### Crystals with the cubic perovskite structure: Debye temperature, Young's modulus and volume per atom

The table lists Debye temperature, Young's modulus and volume per atom for 9 crystals with the cubic perovskite structure, calculated with SevenNet-l3i5 in SevenNet 0.13.0.

| crystal | elastic Debye temperature (K) | Young's modulus (GPa) | volume per atom (Å³) |
|---|---|---|---|
| RbPbI3 | 109.6 | 17.5 | 51.41 |
| LaFeSe3 | 209.0 | 54.3 | 22.06 |
| PbBiO3 | 280.9 | 113.5 | 16.68 |
| MgAgF3 | 385.6 | 94.0 | 12.67 |
| HfGeO3 | 423.7 | 177.7 | 13.67 |
| InCoO3 | 444.0 | 164.5 | 10.21 |
| ZrGeO3 | 456.8 | 145.4 | 14.22 |
| BaSnO3 | 487.9 | 222.5 | 14.69 |
| AlCoO3 | 508.5 | 133.5 | 9.52 |

- Of all entries, RbPbI3 has the largest volume per atom, 51.41 Å³, and AlCoO3 the smallest, 9.52 Å³.
- A higher Debye temperature is mostly accompanied by a smaller volume per atom.
- The tendency does not hold for BaSnO3 compared with MgAgF3. Although the Debye temperature of BaSnO3 is higher (487.9 K against 385.6 K), its volume per atom, 14.69 Å³, is larger than the 12.67 Å³ of MgAgF3.
- Mean volume per atom: 13.16 Å³ for the 6 crystals that contain oxygen, 28.71 Å³ for the remaining crystals.